Computed band gaps for crystals that contain gallium

For 10 crystals that contain gallium, the table gives the band gaps. These are calculated values, obtained with HSE06 in VASP 6.6.1. The crystal structures were relaxed beforehand with PBEsol. Note that the mean atomic mass comes from the formula alone, not from the calculations.

\begin{tabular}{lrrr}
\hline
crystal & structure & mean atomic mass (u) & band gap (eV) \\
\hline
Ga5InAs6 & P3m1 & 76 & 0.900 \\
YAlGaN3 & Cc & 38 & 3.595 \\
Na2GaH4ClO4 & P4/nmm & 18 & 6.121 \\
AlGa3Sb4 & Pm & 90 & 0.892 \\
ScGaIn2N4 & Cm & 50 & 2.096 \\
ScAl2Ga3N6 & P31m & 33 & 4.100 \\
YScGaN3 & Cmmm & 41 & 1.556 \\
GaInO3 & C2/m & 47 & 3.470 \\
Ga4SbAsP2 & Pmm2 & 67 & 1.258 \\
GaAl3N4 & P3m1 & 26 & 4.705 \\
\hline
\end{tabular}

The band gap spans from 0.892 eV for AlGa3Sb4 to 6.121 eV for Na2GaH4ClO4. In general, crystals with a higher mean atomic mass have a smaller band gap, although the relation is only approximate. Compare ScGaIn2N4 and YScGaN3. The mean atomic mass is higher for ScGaIn2N4 (50 u against 41 u), but the band gap of ScGaIn2N4 is larger (2.096 eV against 1.556 eV), contrary to the trend.

One caution: calculations of this type do not show which of these crystals can be made, and some of them exist only on paper.